Listed below are 9 films with (110) faces together with their surface energy and mean nearest-neighbour distance, each obtained from a MACE-MPA-0 calculation in MACE 0.3.16.

```
crystal       crystal structure    film  surface energy (J/m²)  mean nearest-neighbour distance (Å)
LiHg(110)             CsCl type  11.5 Å                    0.5                               2.8693
CaO(110)              rock salt   6.8 Å                    1.4                               2.2572
MnNi2Sn(110)            Heusler   4.2 Å                    1.2                               2.5440
CdTe(110)           zinc blende   9.4 Å                    0.2                               2.8200
MnNi(110)             CsCl type   8.3 Å                    1.7                               2.4787
SiO2(110)                C222_1  13.1 Å                    1.7                               1.5938
TlPbI3(110)                Cmcm  17.5 Å                    0.1                               3.2218
Hf2CN(110)               P4/mmm   4.6 Å                    1.8                               2.1877
CrCo(110)                P4/mmm   3.5 Å                    2.6                               2.3750
```

There is a general tendency for the surface energy to be lower where the mean nearest-neighbour distance is larger, although the pattern is not strict. An exception is CrCo(110) compared with SiO2(110): although the mean nearest-neighbour distance of CrCo(110) is larger (2.3750 Å against 1.5938 Å), its surface energy is higher (2.6 J/m² against 1.7 J/m²).